The table lists change in volume per atom and distance to the site's neighbours for 9 zinc-doped crystals, all computed with r2SCAN in the unnamed plane-wave code.

| crystal | crystal structure | defect | change in volume (%) | mean distance to neighbours (Å) |
|---|---|---|---|---|
| SrTiO3 | cubic perovskite | Zn-doped, cell of 40 atoms | 0.5 | 2.0110 |
| Al2Os | I4/mmm | Zn-doped, −1.6% biaxial strain in the (001) plane, cell of 48 atoms | 0.0 | 2.7901 |
| InCuSe2 | I-42d | Zn-doped, cell of 40 atoms | 1.2 | 2.4737 |
| Si | Cmcm | Zn-doped, cell of 60 atoms | 0.0 | 2.4393 |
| Pd9Sn2Bi | P4/mmm | Zn-doped, cell of 24 atoms | -1.6 | 2.7940 |
| Ag | fcc | Zn-doped, cell of 27 atoms | -0.5 | 2.8747 |
| AlPt2 | Pnma | Zn-doped, cell of 24 atoms | 0.0 | 2.6902 |
| GaCuHg2Se4 | I-4 | Zn-doped, cell of 40 atoms | -0.3 | 2.4491 |
| Ca2Ga2O5 | Ima2 | Zn-doped, cell of 36 atoms | 0.5 | 2.0568 |

The change in volume per atom ranges from -1.6 % for Zn-doped Pd9Sn2Bi to 1.2 % for Zn-doped InCuSe2. A larger change in volume per atom usually goes with a smaller distance to the site's neighbours. Zn-doped Al2Os and Zn-doped GaCuHg2Se4 go against this: Zn-doped Al2Os has the larger change in volume per atom (0.0 % vs -0.3 %), yet its distance to the site's neighbours is larger (2.7901 Å vs 2.4491 Å).